Crystals with the hcp structure and their calculated minimum optical phonon frequency, density, mean nearest-neighbour distance and lattice parameter c

For 7 crystals with the hcp structure, the minimum optical phonon frequency, density, mean nearest-neighbour distance and lattice parameter c were computed at the MACE-MPA-0 level with MACE. The results are collected in the table.

```
crystal  min. optical phonon at Γ (cm⁻¹)  density (g/cm³)  mean nearest-neighbour distance (Å)   c (Å)
Re                                 72.96             20.4                                 2.76  4.4587
W                                 -50.80             18.4                                 2.76  5.0441
Nb                                -62.47              8.2                                 2.86  5.3056
Ag                                 62.43              9.9                                 2.94  4.8152
Cd                                 29.78              8.1                                 3.03  5.7838
Hf                                 58.39             13.2                                 3.13  5.0579
Er                                 61.95              9.1                                 3.47  5.5974
```

- Among the crystals listed, Cd has the largest lattice parameter c, at 5.7838 Å, and Re the smallest, at 4.4587 Å.
- Where the lattice parameter c is larger, the density is, as a rule, lower.
- Against this trend, the density of W (18.4 g/cm³) is higher than that of Ag (9.9 g/cm³), even though the lattice parameter c of W (5.0441 Å) is larger than that of Ag (4.8152 Å).
- The lattice parameter c of W (5.0441 Å) is nearly the same as that of Hf (5.0579 Å), but the density differs clearly: 18.4 g/cm³ against 13.2 g/cm³.

Imaginary phonon frequencies are listed in the table as negative numbers. Where one appears, the structure is taken to be unstable in the form given.